This brief covers 10 crystals that contain phosphorus. Their Poisson's ratio and estimated Vickers hardness were calculated with PET-OMAD-S, run in UPET. Not all of these crystals need be makeable, as calculations of this kind do not show that, and some exist only on paper.

```
crystal              Poisson's ratio  estimated Vickers hardness (GPa)
In5As2P2N (R3m)                 0.31                                 4
In2BSb2P (I-4m2)                0.31                                 4
Al3In3As5P (P3m1)               0.30                                 4
Al2In2SbAs2P (Amm2)             0.29                                 4
GaIn3P4 (P-43m)                 0.29                                 5
Al3In2As2P3 (R3m)               0.29                                 5
Al4As3P (I-42m)                 0.28                                 6
AlGa7As5P3 (Cm)                 0.26                                 6
Ga3As2P (P3m1)                  0.26                                 6
B4Sb2AsP (R3m)                  0.22                                13
```

The estimated Vickers hardness and the Poisson's ratio broadly run in opposite directions: crystals with a higher estimated Vickers hardness generally have a lower Poisson's ratio.